## Crystals with the rock-salt structure: density of states near the Fermi level, longitudinal speed of sound and lattice parameter a

We calculate the density of states near the Fermi level, longitudinal speed of sound and lattice parameter a of 11 crystals with the rock-salt structure with AM05 in Quantum ESPRESSO 7.5, and the following table reports the results.

| crystal | DOS within 0.2 eV of the Fermi level (states/eV per atom) | longitudinal speed of sound (km/s) | a (Å) |
|---|---|---|---|
| ScSb | 0.185 | 4.62 | 5.8033 |
| ScAs | 0.139 | 5.77 | 5.4148 |
| ScSe | 0.586 | 5.30 | 5.3975 |
| ScS | 0.503 | 7.05 | 5.1471 |
| CdO | 0.050 | 4.97 | 4.7154 |
| ZrN | 0.327 | 8.05 | 4.5521 |
| HfN | 0.302 | 6.05 | 4.4994 |
| ScN | 0.030 | 9.90 | 4.4708 |
| TaC | 0.311 | 6.70 | 4.4372 |
| TaN | 0.405 | 5.89 | 4.3721 |
| VC | 0.534 | 10.31 | 4.1125 |

The longitudinal speed of sound spans a range from 4.62 km/s for ScSb to 10.31 km/s for VC. The longitudinal speed of sound and the lattice parameter a largely run against each other: where the longitudinal speed of sound is higher, the lattice parameter a is usually smaller.

One exception concerns ZrN and TaN: ZrN has the higher longitudinal speed of sound, 8.05 km/s compared with 5.89 km/s, but its lattice parameter a, 4.5521 Å, is larger than the 4.3721 Å of TaN. A comparison of ScAs with CdO gives one more exception. The longitudinal speed of sound is higher for ScAs (5.77 km/s) than for CdO (4.97 km/s), but the lattice parameter a is larger for ScAs (5.4148 Å) than for CdO (4.7154 Å).